# Crystals that contain sodium compared by band gap and density

We calculate the band gap and density of 11 crystals that contain sodium. We use revPBE and run the calculations in GPAW. The table below shows the results. Mean atomic mass is a property of the formula. It is not an output of the calculations.

```
crystal,structure,mean atomic mass (u),band gap (eV),density (g/cm³)
K2NaYF6,Fm-3m,30,6.4,2.721
NaGaF4,I-4m2,28,4.4,3.117
NaNbO3,Amm2,33,2.4,4.185
Ba2NaLiPd2H6,P-3m1,44,1.3,4.465
NaBeAs,P6_3/mmc,36,1.3,2.991
NaMgAs,P4/nmm,41,1.0,2.806
NaSnN,P6_3mc,52,0.9,4.682
NaNbS2,P6_3/mmc,45,0.6,4.050
NaLiMg2Pd2H6,P-3m1,25,0.0,3.342
NaTiAs,P4/nmm,49,0.0,3.687
NaAu2,cubic Laves,139,0.0,10.650
```

K2NaYF6 shows the lowest density, 2.721 g/cm³. NaAu2 shows the highest, 10.650 g/cm³. The table shows a trend. The mean atomic mass is usually higher in crystals whose density is higher. An exception is NaLiMg2Pd2H6 against NaMgAs. Its density is higher (3.342 g/cm³ against 2.806 g/cm³), yet its mean atomic mass is lower (25 u against 41 u). The atoms of NaMgAs are heavier, yet NaMgAs is the less dense crystal. They take up more room: 24.1 Å³ per atom against 12.3 Å³ for NaLiMg2Pd2H6. Density is mean atomic mass over volume per atom, so the larger volume decides the matter. NaNbO3 and NaTiAs give one more counterexample. Here NaNbO3 has the higher density: 4.185 g/cm³ versus 3.687 g/cm³. But the mean atomic mass of NaNbO3 is 33 u, and that value is lower than the 49 u of NaTiAs. Compare the volumes per atom: 21.9 Å³ for NaTiAs and 13.0 Å³ for NaNbO3. The extra room in NaTiAs more than offsets its heavier atoms. That is why NaTiAs is the less dense crystal.

Band gaps calculated with revPBE are usually smaller than measured ones. With revPBE, we usually get slightly larger volumes than measured. That makes the densities slightly too low.